The table below collects the lattice parameter c and minimum direct gap of 6 crystals with the rutile structure, all of which were calculated with OFR2 in VASP.

| crystal | c (Å) | minimum direct gap (eV) |
|---|---|---|
| Rb2O | 4.3627 | 0.321 |
| Li2O | 3.0649 | 3.644 |
| GeO2 | 2.8875 | 1.653 |
| Na2O | 3.6136 | 1.113 |
| SnO2 | 3.2153 | 1.043 |
| K2O | 4.1808 | 0.647 |

On the whole, crystals with a larger lattice parameter c tend to have a smaller minimum direct gap, although the tendency is not without exceptions. Li2O runs against this tendency: its lattice parameter c of 3.0649 Å is larger than that of GeO2 (2.8875 Å), yet its minimum direct gap, 3.644 eV, is larger than the 1.653 eV found for GeO2. A steady decline in the minimum direct gap is found along Li2O 3.644 eV, Na2O 1.113 eV, K2O 0.647 eV, Rb2O 0.321 eV, where one element is exchanged for the next one down its group.